This table holds calculated values of minimum direct gap and ionisation energy for 11 films that contain strontium. The calculations used HSE06@PBE and were run in GPAW. The crystal structures had been relaxed with PBEsol before these calculations.

| crystal | crystal structure | film | minimum direct gap (eV) | ionisation energy (eV) |
|---|---|---|---|---|
| SrPbF4(11-20) | R-3m | 6.2 Å | 5.829 | 6.9 |
| CsSrCl3(110) | Cmcm | 4.1 Å | 5.462 | 7.4 |
| SrBrF(100) | P4/nmm | 10.5 Å | 5.334 | 6.6 |
| Sr2ZrHfO6(100) | I4/m | 5.7 Å | 5.302 | 6.5 |
| BaSrSnO4(001) | – | 13 Å, Sr at the surface | 4.188 | 5.8 |
| BaSrO4(100) | Pmn2_1 | 10.1 Å | 3.951 | 4.7 |
| SrZnO2(001) | Pnma | 16.9 Å | 3.720 | 6.7 |
| SrCaS2(110) | – | 8 Å, Ca at the surface | 3.378 | 5.4 |
| Sr2MgH5I(10-10) | – | 9 Å, I at the surface | 3.017 | 5.7 |
| BaSrNF(11-20) | R3m | 3.8 Å | 1.317 | 2.7 |
| SrCdSbF(100) | P4/nmm | 8.9 Å | 1.082 | 3.3 |

At the top of the ionisation energy range stands CsSrCl3(110) with 7.4 eV. At the bottom stands BaSrNF(11-20) with 2.7 eV. The table shows a tendency for the minimum direct gap to rise along with the ionisation energy. Compare SrZnO2(001) and Sr2ZrHfO6(100): the ionisation energy is 6.7 eV for SrZnO2(001) and 6.5 eV for Sr2ZrHfO6(100), while the minimum direct gap is 3.720 eV and 5.302 eV. Against the tendency, the minimum direct gap of SrZnO2(001) is smaller. A further exception is Sr2MgH5I(10-10): its ionisation energy of 5.7 eV is higher than the 4.7 eV of BaSrO4(100), yet its minimum direct gap (3.017 eV) is smaller than that of BaSrO4(100) (3.951 eV). The mean ionisation energy is 4.4 eV for the 3 crystals that contain barium and 6.1 eV for the remaining ones.